For 8 crystals of space group P3m1, we calculated the transverse speed of sound, density and formation energy with SevenNet-0 in SevenNet, and the results are collected in the table below. From the formula alone, the mean atomic mass is fixed, so it is not a computed result.

| crystal | transverse speed of sound (km/s) | density (g/cm³) | formation energy (eV/atom) | mean atomic mass (u) |
|---|---|---|---|---|
| InNi2AuBi | 1.247 | 11.2 | -0.04 | 128 |
| ZrWC | 2.483 | 10.9 | -0.38 | 96 |
| Ni2RhMo | 2.269 | 10.0 | 0.04 | 79 |
| CuAg2Sn | 1.193 | 8.8 | 0.13 | 99 |
| AlWN2 | 2.219 | 8.5 | -0.60 | 60 |
| Cd3HgSe2S2 | 1.551 | 5.6 | -0.51 | 95 |
| Zn3HgSe2S2 | 1.917 | 5.4 | -0.59 | 77 |
| Al2InB3N6 | 4.195 | 4.4 | -0.61 | 24 |

Among the crystals listed, the highest transverse speed of sound is found for Al2InB3N6, at 4.195 km/s, while CuAg2Sn has the lowest, at 1.193 km/s. There is a clear tendency for the transverse speed of sound to be lower in crystals whose mean atomic mass is higher. For ZrWC and Zn3HgSe2S2, the trend does not hold: the mean atomic mass is 96 u for ZrWC and 77 u for Zn3HgSe2S2, whereas the transverse speed of sound is 2.483 km/s and 1.917 km/s, respectively, so the transverse speed of sound of ZrWC is higher.